## Crystals that contain sulfur, calculated formation energy, volume per atom and band gap

For 14 crystals that contain sulfur, the table gives the formation energy, volume per atom and band gap, as calculated with PBEsol in Quantum ESPRESSO.

```
crystal	formation energy (eV/atom)	volume per atom (Å³)	band gap (eV)
Li6HS2Cl (C2)	-1.1291	16.7	3.147
Mg3Se2S (P3m1)	-1.2723	24.9	2.555
Li8SO3 (P-42m)	-1.4597	13.9	2.499
Na3SbS4 (I-43m)	-0.7767	22.5	1.831
MgHgS2 (R-3m)	-0.7669	23.8	1.576
Cs2Pd3S4 (Fmmm)	-0.8025	25.8	1.279
ZrSnSe2S2 (C2)	-0.6548	29.1	0.906
SrS2 (Immm)	-1.4112	25.5	0.346
NbS2 (I4_1/a)	-0.9579	19.8	0.000
Hg5Se4S (R3m)	-0.2012	28.2	0.000
CdHg3Te2S2 (Cmm2)	-0.2028	29.7	0.000
HgPb5Te3S3 (P3m1)	-0.1961	36.4	0.000
Hg2SeS (Cm)	-0.1769	27.2	0.000
TiS2 (rutile)	-1.2570	18.9	0.000
```

- In most cases, the crystal with the larger volume per atom also has the higher formation energy.
- An exception: the volume per atom of SrS2 is larger than that of NbS2 (25.5 Å³ against 19.8 Å³), but its formation energy is lower (−1.4112 eV/atom against −0.9579 eV/atom).
- The highest formation energy belongs to Hg2SeS, at −0.1769 eV/atom. The lowest belongs to Li8SO3, at −1.4597 eV/atom.

Some of these crystals exist only on paper, and calculations of this kind do not show which of them can be made.